For 15 crystals that contain copper I calculated shear modulus, mean nearest-neighbour distance, minimum optical phonon frequency and elastic constant C12 with PET-OMAD-S. The runs were done in UPET, and the results are in the table.

| crystal | structure | shear modulus (GPa) | mean nearest-neighbour distance (Å) | min. optical phonon at Γ (cm⁻¹) | C12 (GPa) |
|---|---|---|---|---|---|
| Nb2CuRu | P4/mmm | 44 | 2.713 | 130.01 | 145.88 |
| Al4Cu | I4/mmm | 35 | 2.676 | 80.33 | 59.44 |
| Sr2CuWSe6 | Fm-3m | 3 | 2.654 | −82.08 | 62.55 |
| ScAlCu2 | Heusler | 45 | 2.653 | 116.36 | 89.67 |
| K3Cu3P2 | R-3m | 12 | 2.650 | 74.41 | 13.58 |
| LiCu2AgTe2 | P-3m1 | 14 | 2.646 | 52.74 | 42.00 |
| TiGaCu2 | Heusler | 32 | 2.572 | 140.08 | 127.86 |
| Al4Cu11Ag | P-4m2 | 48 | 2.563 | 69.75 | 119.02 |
| TlCu2S2 | I4/mmm | 19 | 2.506 | 34.41 | 31.70 |
| ZnNiCu2 | P4/mmm | 65 | 2.500 | 167.16 | 140.59 |
| Al2Cu5Ag | R-3m | 28 | 2.484 | 65.11 | 97.09 |
| Mg2AlCuSe4 | I-42m | 19 | 2.448 | 64.85 | 47.34 |
| CuAgHgSiSe4 | I-4 | 20 | 2.400 | 28.89 | 55.86 |
| CuAgHgPbS4 | I-4 | 16 | 2.363 | 35.96 | 55.22 |
| CdCu4S5 | R3m | 17 | 2.250 | 33.49 | 72.79 |

Sorting by elastic constant C12 roughly sorts by shear modulus as well, with a higher elastic constant C12 usually meaning a higher shear modulus. The tendency breaks for Sr2CuWSe6 and TlCu2S2. Although the elastic constant C12 of Sr2CuWSe6 (62.55 GPa) is higher than that of TlCu2S2 (31.70 GPa), the shear modulus of Sr2CuWSe6 (3 GPa) is lower than that of TlCu2S2 (19 GPa).

Splitting the table, the 3 crystals that contain selenium average 14 GPa in shear modulus, against 31 GPa for all others. The shear modulus of ZnNiCu2 is the highest in the set (65 GPa), and that of Sr2CuWSe6 is the lowest (3 GPa).

Negative entries in the phonon table are imaginary frequencies, printed with a minus sign by convention. They mean the structure is not stable in this form.